For 13 point defects in crystals that contain aluminium, the following table gives the change in volume per atom and distance to the site's neighbours. All values were calculated with SevenNet-0, using SevenNet.

| crystal | crystal structure | defect | change in volume (%) | mean distance to neighbours (Å) |
|---|---|---|---|---|
| AlGa2N3 | Cm | 16.7% S | 11.50 | 2.30 |
| AlFe3 | Fm-3m | 25% Pb | 5.90 | 2.67 |
| Al3Cu4Ag3 | P3m1 | 25% Pt | 2.15 | 2.83 |
| AlN | zinc blende | Cd-doped, cell of 54 atoms | 1.82 | 2.15 |
| Al4CuRh | I422 | Au-doped, cell of 24 atoms | 1.55 | 2.69 |
| GaAlAs2 | Cm | Hg-doped, cell of 36 atoms | 1.32 | 2.63 |
| AlAs | zinc blende | Cd-doped, cell of 54 atoms | 0.92 | 2.62 |
| Al2Os | I4/mmm | Cd-doped, −1.6% biaxial strain in the (001) plane, cell of 48 atoms | 0.83 | 2.88 |
| YAlO3 | R32 | 4.17% N | 0.69 | 2.07 |
| Al3As2P | P3m1 | Ge-doped, +1.2% biaxial strain in the (0001) plane, cell of 24 atoms | 0.63 | 2.47 |
| GaAlN2 | P3m1 | Zn-doped, cell of 36 atoms | 0.62 | 2.02 |
| Al10WMo | P312 | Ga-doped, cell of 48 atoms | 0.12 | 2.82 |
| AlIn2Sb3 | I-4m2 | S-doped, cell of 30 atoms | -1.39 | 2.69 |

There is no obvious connection here between change in volume per atom and distance to the site's neighbours. Of all the crystals listed, AlGa2N3 with 16.7% S has the largest change in volume per atom (11.50 %) and S-doped AlIn2Sb3 the smallest (-1.39 %). The mean change in volume per atom is 4.65 % for the 3 crystals that contain nitrogen and 1.27 % for the rest of the table.